GPAW calculations with PBE gave the density of states near the Fermi level, change in volume per atom and distance to the site's neighbours of the 14 point defects in crystals that contain zirconium set out in the table.

| crystal | crystal structure | defect | DOS within 0.4 eV of the Fermi level (states/eV per atom) | change in volume (%) | mean distance to neighbours (Å) |
|---|---|---|---|---|---|
| Zr2Hf3C5 | R-3m | Nb-doped, cell of 30 atoms | 0.165 | −0.9 | 2.29 |
| ZrHfH4 | C2/m | 6.25% F | 0.301 | 3.5 | 2.22 |
| ZrHfAs2 | P-6m2 | 25% Sb | 0.502 | 5.6 | 2.89 |
| Zr2AlN | P6_3/mmc | 25% Ge | 0.395 | −0.8 | 3.06 |
| ZrW2 | cubic Laves | 12.5% Sc | 0.544 | −0.1 | 3.20 |
| ZrTaC2 | R-3m | 25% W | 0.303 | −1.1 | 2.23 |
| ZrTaB2 | R-3m | 12.5% Cl | 0.318 | 3.3 | 2.51 |
| ZrAlNi | P-62m | 16.7% Ga | 0.580 | −0.2 | 2.85 |
| ZrNbC2 | R-3m | 25% Sc | 0.300 | −0.6 | 2.32 |
| ZrGa6W | C2/m | 5.56% Ge | 0.348 | 0.5 | 2.85 |
| Zr5Ge3 | P6_3/mcm | 8.33% Ga | 0.554 | 0.2 | 2.97 |
| Zr2TiPtSi4 | Pm | 25% Nb | 0.537 | −1.2 | 3.03 |
| ZrTa5C6 | P-3m1 | 6.67% Sc | 0.293 | 0.3 | 2.28 |
| Zr2SiGe | P2_1/m | 6.25% Nb | 0.335 | −0.8 | 2.80 |

For distance to the site's neighbours, the extremes are ZrW2 with 12.5% Sc at 3.20 Å and ZrHfH4 with 6.25% F at 2.22 Å, the former being the largest and the latter the smallest in the set. On the whole, crystals with a higher density of states near the Fermi level also have a larger distance to the site's neighbours. The tendency is not without exceptions. ZrAlNi with 16.7% Ga goes against this: its density of states near the Fermi level is higher than that of Zr2AlN with 25% Ge (0.580 states/eV per atom against 0.395 states/eV per atom), yet its distance to the site's neighbours is smaller (2.85 Å against 3.06 Å). The 4 crystals that contain carbon have a mean distance to the site's neighbours of 2.28 Å, against 2.84 Å for the others.